9 films that contain nitrogen with their band gap and electron affinity, calculated with r2SCAN+D3(BJ) in the unnamed plane-wave code.

| crystal | crystal structure | film | band gap (eV) | electron affinity (eV) |
|---|---|---|---|---|
| YGaIn2N4(010) | Cm | 5.4 Å | 0.803 | 3.8 |
| Lu3InN4(010) | C2/m | 6.7 Å | 0.922 | 2.9 |
| MgZn2N2(11-20) | P-3m1 | 8.3 Å | 0.423 | 4.4 |
| Si3N4(0001) | P6_3/m | 4.4 Å | 1.690 | 4.3 |
| GaAlN2(100) | P-4m2 | 4.7 Å | 1.770 | 3.7 |
| AlN(11-20) | P6_3/mmc | 9.9 Å | 2.597 | 2.2 |
| La4S3N2(100) | Pnnm | 6.8 Å | 1.823 | 3.1 |
| ScAl2InN4(11-20) | P3m1 | 8.3 Å | 1.725 | 3.1 |
| H4NF(10-10) | P6_3mc | 11.3 Å | 6.403 | 0.7 |

Band gap is largest for H4NF(10-10) (6.403 eV) and smallest for MgZn2N2(11-20) (0.423 eV). Crystals with a larger electron affinity mostly have a smaller band gap. Against the trend, GaAlN2(100) has a larger electron affinity than Lu3InN4(010), 3.7 eV against 2.9 eV, while its band gap of 1.770 eV is larger than the 0.922 eV of Lu3InN4(010).